Using GPAW with HSE06@PBE, the ionisation energy and band gap of 14 sheets that contain tellurium were calculated, and they are listed in the following table. The calculations used crystal structures that had been relaxed beforehand with r2SCAN+D3(BJ).

```
crystal                         form  ionisation energy (eV)  band gap (eV)
TeSeO6                  single layer                    10.5            4.4
GaTeCl                      2 layers                     7.0            3.1
AlTe                    single layer                     5.3            2.5
Ga5InTe6                single layer                     5.3            2.0
Ga2In4TeSe5             single layer                     5.9            1.8
InTe                        2 layers                     5.4            1.6
Bi2Te3                  single layer                     5.6            1.4
Sn4TeSe4S3              single layer                     6.4            1.3
Bi2TeSe2     turned 180°, Se over Te                     5.9            1.3
Bi2Te2S         parallel, Te over Te                     5.5            1.2
As2Te3                  single layer                     4.9            0.9
Sb4Te5Se                single layer                     5.1            0.9
Bi3SbTe6                    2 layers                     5.2            0.9
AsPTe3                  single layer                     4.7            0.7
```

As a tendency, the ionisation energy increases with the band gap, so crystals with a larger band gap mostly show a higher ionisation energy. An exception is AlTe, whose band gap of 2.5 eV is larger than that of Sn4TeSe4S3 (1.3 eV), while its ionisation energy, 5.3 eV, is lower than that of Sn4TeSe4S3, 6.4 eV.

The comparison of Ga5InTe6 and Bi2TeSe2 gives one more exception. For Ga5InTe6, the band gap is 2.0 eV and the ionisation energy is 5.3 eV, while for Bi2TeSe2 they are 1.3 eV and 5.9 eV, so here the larger band gap comes with an ionisation energy that is lower. The band gap of TeSeO6, 4.4 eV, is the largest value in the table, and that of AsPTe3, 0.7 eV, is the smallest.